The surface energy and density of states near the Fermi level of films with (10-10) faces

Listed are 13 films with (10-10) faces with their surface energy and density of states near the Fermi level, each calculated with r2SCAN in the unnamed code.

<table>
<tr><th>crystal</th><th>crystal structure</th><th>film</th><th>surface energy (J/m²)</th><th>DOS within 0.2 eV of the Fermi level (states/eV per atom)</th></tr>
<tr><td>Ti2O(10-10)</td><td>CdI2 type</td><td>10.3 Å</td><td>2.958</td><td>1.20</td></tr>
<tr><td>Nb2Al3Cu(10-10)</td><td>P6_3/mmc</td><td>4.4 Å</td><td>2.205</td><td>0.82</td></tr>
<tr><td>FeCo8Ni3(10-10)</td><td>P-31m</td><td>11.1 Å</td><td>2.596</td><td>0.80</td></tr>
<tr><td>Nb2Al3Ni(10-10)</td><td>P6_3/mmc</td><td>4.4 Å</td><td>2.235</td><td>0.76</td></tr>
<tr><td>MoN(10-10)</td><td>P6_3/mmc</td><td>9.9 Å</td><td>2.151</td><td>0.49</td></tr>
<tr><td>YTaC2(10-10)</td><td>R-3m</td><td>5.6 Å</td><td>3.089</td><td>0.48</td></tr>
<tr><td>AgPtBi2(10-10)</td><td>P-3m1</td><td>11.5 Å</td><td>0.622</td><td>0.41</td></tr>
<tr><td>CoNiSi4(10-10)</td><td>R-3m</td><td>5.4 Å</td><td>1.959</td><td>0.40</td></tr>
<tr><td>MgAl(10-10)</td><td>R-3m</td><td>8.8 Å</td><td>0.774</td><td>0.40</td></tr>
<tr><td>TaVC2(10-10)</td><td>R-3m</td><td>5.3 Å</td><td>3.378</td><td>0.37</td></tr>
<tr><td>Ti2CN(10-10)</td><td>R-3m</td><td>3.5 Å</td><td>2.907</td><td>0.34</td></tr>
<tr><td>ZnGaAu(10-10)</td><td>P-62m</td><td>18.8 Å</td><td>0.922</td><td>0.33</td></tr>
<tr><td>ZrTa2C3(10-10)</td><td>P-3m1</td><td>11.0 Å</td><td>3.739</td><td>0.26</td></tr>
</table>

The surface energy ranges from 0.622 J/m² for AgPtBi2(10-10) to 3.739 J/m² for ZrTa2C3(10-10). In this table, the surface energy and the density of states near the Fermi level show no clear connection. Averaged over the 3 crystals that contain tantalum, the surface energy is 3.402 J/m², against 1.933 J/m² for the rest.